### Work function and surface energy of films that contain indium

This table lists the work function and surface energy of 8 films that contain indium. The values were calculated with PBEsol in the unnamed code.

| crystal | crystal structure | film | work function (eV) | surface energy (J/m²) |
|---|---|---|---|---|
| In4Te3(10-11) | R-3m | 7.4 Å | 4.179 | 0.38 |
| InAgSn(010) | Amm2 | 5.2 Å | 4.139 | 0.65 |
| GaInN2(11-20) | R-3m | 7.8 Å | 4.512 | 1.68 |
| Sc3In2N5(100) | C2/m | 4.6 Å | 5.045 | 2.41 |
| InPt3(311) | Cu3Au type | 3.6 Å | 4.830 | 1.74 |
| V2In(110) | I4/mmm | 6.7 Å | 4.478 | 2.04 |
| In2Ir(110) | antifluorite | 6.7 Å | 4.450 | 1.13 |
| InBi(101) | P4/nmm | 10.4 Å | 4.000 | 0.39 |

In most cases, a higher surface energy goes with a larger work function. One exception can be seen when InAgSn(010) is compared with In4Te3(10-11). InAgSn(010) has the higher surface energy, 0.65 J/m² against 0.38 J/m². But its work function is smaller, 4.139 eV against 4.179 eV. Sc3In2N5(100) has a work function of 5.045 eV. This is the largest work function in the table. InBi(101) has the smallest work function, at 4.000 eV.